### Calculated mean nearest-neighbour distance, density and maximum atomic spin moment of crystals that contain titanium

This table collects 8 crystals that contain titanium together with their mean nearest-neighbour distance, density and maximum atomic spin moment. The values come from calculations with PBE, run in VASP 6.6.1. The mean atomic mass is worked out from the formula, not from the calculations.

| crystal | mean atomic mass (u) | mean nearest-neighbour distance (Å) | density (g/cm³) | max. spin moment of an atom (μB) |
|---|---|---|---|---|
| Ti3VO8 (Immm) | 26.88 | 1.94 | 4.24 | 0.9 |
| TiFeO3 (R-3) | 30.34 | 1.93 | 4.79 | 3.6 |
| Ti2CrN3 (P-3m1) | 31.63 | 2.10 | 5.63 | 2.3 |
| ZrTiCrN3 (Imm2) | 38.85 | 2.11 | 6.25 | 2.4 |
| HfTiVMoO8 (P2) | 41.77 | 1.97 | 5.56 | 1.5 |
| Ti2IrRuO8 (Cmm2) | 43.08 | 1.95 | 6.63 | 0.7 |
| TiSiSnC (Pmm2) | 51.67 | 2.15 | 4.87 | 0.8 |
| Cs2TiAsP (Immm) | 83.92 | 2.89 | 2.73 | 0.6 |

Of all the crystals in the table, Cs2TiAsP has the largest mean nearest-neighbour distance, 2.89 Å, and TiFeO3 has the smallest, 1.93 Å. There is a tendency here: a larger mean nearest-neighbour distance usually goes along with a higher mean atomic mass. Here is one case that does not fit: the mean nearest-neighbour distance is 2.10 Å for Ti2CrN3 and 1.95 Å for Ti2IrRuO8, while the mean atomic mass is 31.63 u for Ti2CrN3 and 43.08 u for Ti2IrRuO8, so Ti2CrN3 has the lower mean atomic mass of the two.